Below are the shear modulus, formation energy and bulk modulus of 12 crystals of space group C2/m that contain nitrogen. All values come from MACE-MPA-0+D3(BJ) calculations run in MACE.

```
crystal	shear modulus (GPa)	formation energy (eV/atom)	bulk modulus (GPa)
Y2Sc2AlN5	123	-1.7326	185
Y2Sc9GaN12	144	-1.8614	191
Y2Sc3N5	149	-1.9677	190
LaSc4InN6	107	-1.5491	173
Sc5InN6	152	-1.7482	207
Sc3GaIn2N6	120	-0.9903	197
YSc9Ga2N12	139	-1.7292	208
YSc2N3	149	-1.9934	184
Sc4AlInN6	146	-1.5710	219
Sc2AlGa2N5	103	-1.1405	216
Sc3Ga2InN6	119	-1.0322	201
YScIn2N4	93	-0.9075	156
```

The highest formation energy in the table belongs to YScIn2N4, at -0.9075 eV/atom, and the lowest to YSc2N3, at -1.9934 eV/atom. Where the formation energy is higher, the shear modulus is usually lower.

For Sc3GaIn2N6 and LaSc4InN6, things go the other way: Sc3GaIn2N6 leads in formation energy with -0.9903 eV/atom against -1.5491 eV/atom, but its shear modulus is higher, at 120 GPa compared with 107 GPa. For LaSc4InN6 and Sc4AlInN6, the formation energy is about the same (-1.5491 eV/atom, -1.5710 eV/atom), while the shear modulus differs clearly (107 GPa, 146 GPa).